Computed Debye temperature, mean nearest-neighbour distance and elastic constant C12 for crystals of space group R-3m

This table collects calculated Debye temperature, mean nearest-neighbour distance and elastic constant C12 for 12 crystals of space group R-3m, obtained with PET-MAD-S 1.6 in UPET 0.3.1.

```
crystal    elastic Debye temperature (K)  mean nearest-neighbour distance (Å)  C12 (GPa)
Hf2Ti3C5                          678.89                               2.2246     113.22
V2SiC                             664.56                               2.1600      84.68
Zr2Hf3N5                          498.77                               2.2632     117.01
Zr2SeC                            491.92                               2.4539      74.25
Ta2NbW2C5                         487.16                               2.1968     168.01
Ta2Nb3P5                          347.96                               2.4880     110.42
ZrHfH4                            280.18                               2.0470      86.08
Zn2TeSe                           272.03                               2.7321      47.29
PtSnO2                            226.09                               2.0723      97.42
K4CdAs2                           158.73                               2.9941      10.54
K4CdSb2                           130.25                               3.1870       7.50
CsRbBr2                           126.26                               3.5260       5.50
```

The values of Debye temperature span from 678.89 K for Hf2Ti3C5 down to 126.26 K for CsRbBr2. The Debye temperature and the elastic constant C12 tend to rise together across the table. V2SiC has a higher Debye temperature than Ta2NbW2C5, 664.56 K against 487.16 K. Its elastic constant C12 is nevertheless lower, 84.68 GPa against 168.01 GPa. Averaged over the 4 crystals that contain carbon, the Debye temperature is 580.63 K. The remaining crystals average 255.03 K. Zr2SeC and Ta2NbW2C5 have nearly the same Debye temperature (491.92 K and 487.16 K) but clearly different elastic constants C12 (74.25 GPa and 168.01 GPa).